Listed below are outward shift of the neighbours, maximum shift of a host atom and defect formation energy of 15 point defects in crystals that contain titanium. All values were calculated with SevenNet-0 using SevenNet.

| crystal | crystal structure | defect | mean outward shift of neighbours (Å) | max. shift of a host atom (Å) | defect formation energy (eV) |
|---|---|---|---|---|---|
| TiO2 | Pnma | O vacancy (2-fold site), cell of 23 atoms | 0.29 | 0.51 | 5.66 |
| TiRuO4 | P-42_1m | O vacancy (next to 1 Ru and 2 Ti), cell of 23 atoms | 0.27 | 0.36 | 2.63 |
| HfTi3O8 | Cm | O vacancy (site 4 of 8), cell of 35 atoms | 0.12 | 0.29 | 5.37 |
| ZrTi3O8 | C222 | O vacancy (site 3 of 3), cell of 35 atoms | 0.22 | 0.28 | 4.43 |
| SrCaTi2O6 | I-42m | Ca vacancy, cell of 39 atoms | 0.20 | 0.23 | 7.64 |
| Hf3Ti3N4O6 | Amm2 | O vacancy (next to 4 Ti), cell of 47 atoms | 0.19 | 0.22 | 4.84 |
| Hf2TiNbO8 | Pmmm | Ti-on-Hf antisite (site 1 of 2), cell of 36 atoms | −0.09 | 0.18 | 1.19 |
| BaTiO3 | P4mm | O vacancy (next to 2 Ti), cell of 29 atoms | 0.11 | 0.12 | 5.11 |
| Ti2MnCo | Heusler | Ti-on-Mn antisite, cell of 32 atoms | 0.12 | 0.12 | 1.50 |
| TiPt3 | Cmmm | Pt vacancy (site 2 of 2), −0.5% biaxial strain in the (110) plane, cell of 31 atoms | −0.04 | 0.09 | 1.35 |
| Mg2TiGeO6 | R3 | Ti-on-Mg antisite (site 2 of 2), cell of 40 atoms | −0.04 | 0.08 | 0.59 |
| Ti4Nb3Al9 | P4/mmm | Al-on-Ti antisite (site 2 of 3), cell of 32 atoms | 0.00 | 0.05 | −0.21 |
| TiSn3SeS7 | – | Se-on-S antisite (site 3 of 5), sheet, cell of 36 atoms | −0.02 | 0.05 | 0.08 |
| TiSiC2 | P3m1 | C vacancy (site 6 of 8), cell of 47 atoms | 0.05 | 0.05 | 1.00 |
| CaTiO3 | cubic perovskite | Ti-on-Ca antisite, cell of 40 atoms | −0.03 | 0.03 | 4.25 |

The outward shift of the neighbours is largest for the O vacancy in TiO2 and smallest for the Ti-on-Hf antisite in Hf2TiNbO8. Where the outward shift of the neighbours is larger, the maximum shift of a host atom is mostly larger too. An exception is the C vacancy in TiSiC2. Its outward shift of the neighbours, 0.05 Å, is larger than that of the Ti-on-Hf antisite in Hf2TiNbO8, −0.09 Å, but its maximum shift of a host atom, 0.05 Å, is smaller than the 0.18 Å of the Ti-on-Hf antisite in Hf2TiNbO8. The Al-on-Ti antisite in Ti4Nb3Al9 and the Pt vacancy in TiPt3 are also an exception: the Al-on-Ti antisite in Ti4Nb3Al9 has the larger outward shift of the neighbours (0.00 Å against −0.04 Å), yet its maximum shift of a host atom is smaller (0.05 Å against 0.09 Å). The defects are neutral, and their energies are for atoms exchanged with the pure elements.